## Table of electronic permittivity, Debye temperature and longitudinal speed of sound for crystals that contain nitrogen

For 15 crystals that contain nitrogen, the table gives the electronic permittivity, Debye temperature and longitudinal speed of sound as calculated in VASP 6.6.1 at the LDA level.

\begin{tabular}{lrrrr}
\hline
crystal & structure & electronic relative permittivity & elastic Debye temperature (K) & longitudinal speed of sound (km/s) \\
\hline
AlN & zinc blende & 4.5 & 913.95 & 10.579 \\
ScInN2 & Pmmn & 9.1 & 619.44 & 7.414 \\
AlGa2N3 & P3m1 & 5.3 & 694.89 & 8.204 \\
GaAlN2 & P3m1 & 5.0 & 739.01 & 8.664 \\
GaN & wurtzite & 5.6 & 631.38 & 7.521 \\
HfSi4GeN8 & R3m & 6.4 & 856.24 & 9.142 \\
YScInN3 & Imm2 & 9.4 & 591.30 & 7.271 \\
SiGeSnN4 & P2\_1/m & 5.1 & 496.60 & 7.247 \\
MgBe2N2 & P-3m1 & 4.5 & 1284.22 & 11.940 \\
BN & wurtzite & 4.6 & 1931.52 & 16.227 \\
ScInN2 & P3m1 & 6.8 & 408.04 & 6.247 \\
BN & zinc blende & 4.6 & 1929.54 & 16.201 \\
YAlGa2N4 & P2/m & 8.2 & 636.49 & 7.348 \\
GaN & zinc blende & 5.7 & 627.51 & 7.488 \\
YScGaInN4 & P2/m & 9.2 & 517.64 & 6.838 \\
\hline
\end{tabular}

- Replacing one element down its group does not move the electronic permittivity consistently: BN (zinc blende) 4.6, AlN 4.5, GaN (zinc blende) 5.7.
- Crystals with a higher electronic permittivity mostly have a lower longitudinal speed of sound.
- HfSi4GeN8 and SiGeSnN4 go against this tendency. HfSi4GeN8 has the higher electronic permittivity (6.4 against 5.1), yet its longitudinal speed of sound is higher: 9.142 km/s against 7.247 km/s.

These results say nothing about whether each crystal can actually be made, and some are known only from calculations.